Crystals with the spinel structure: band gap, density and lattice parameter a

For 14 crystals with the spinel structure, the band gap, density and lattice parameter a given here were computed at the r2SCAN level using the unnamed plane-wave code. The mean atomic mass column follows from the formula of each crystal and is included for reference.

\begin{tabular}{lrrrr}
\hline
crystal & band gap (eV) & mean atomic mass (u) & density (g/cm³) & a (Å) \\
\hline
Co2NiO4 & 0.000 & 34.37 & 6.21 & 8.0127 \\
ZnAl2O4 & 4.770 & 26.19 & 4.62 & 8.0787 \\
FeAl2O4 & 0.000 & 24.83 & 4.29 & 8.1313 \\
AlCo2O4 & 0.000 & 29.83 & 5.08 & 8.1736 \\
Ga2CoO4 & 1.504 & 37.48 & 6.01 & 8.3392 \\
In2NiO4 & 0.000 & 50.33 & 6.62 & 8.9078 \\
In2CuO4 & 0.000 & 51.03 & 6.68 & 8.9236 \\
MgIn2O4 & 2.599 & 45.42 & 5.90 & 8.9446 \\
Co2NiS4 & 0.000 & 43.54 & 5.03 & 9.2996 \\
CoNi2S4 & 0.000 & 43.51 & 4.98 & 9.3279 \\
Co2NiSe4 & 0.000 & 70.35 & 6.90 & 9.8252 \\
Ti2CuS4 & 0.000 & 41.07 & 3.85 & 9.9759 \\
Co2NiTe4 & 0.000 & 98.14 & 7.78 & 10.5481 \\
In2FeS4 & 0.000 & 59.10 & 4.59 & 10.6186 \\
\hline
\end{tabular}

A larger lattice parameter a usually goes with a higher mean atomic mass in this table. Ti2CuS4 and In2CuO4 run counter to this tendency. Ti2CuS4 has the larger lattice parameter a of the two, 9.9759 Å against 8.9236 Å, but a lower mean atomic mass, 41.07 u against 51.03 u. Another exception concerns CoNi2S4 and In2NiO4. Although the lattice parameter a of CoNi2S4 (9.3279 Å) is larger than that of In2NiO4 (8.9078 Å), the mean atomic mass of CoNi2S4 (43.51 u) is lower than that of In2NiO4 (50.33 u). Of all entries, In2FeS4 shows the largest lattice parameter a (10.6186 Å). At the other end stands Co2NiO4, with 8.0127 Å. In the sequence Co2NiO4 8.0127 Å, Co2NiS4 9.2996 Å, Co2NiSe4 9.8252 Å, Co2NiTe4 10.5481 Å, where a single element descends its group, each step increases the lattice parameter a. Of the crystals in the table, 8 contain oxygen. Their mean lattice parameter a is 8.4389 Å, while that of the rest is 9.9325 Å.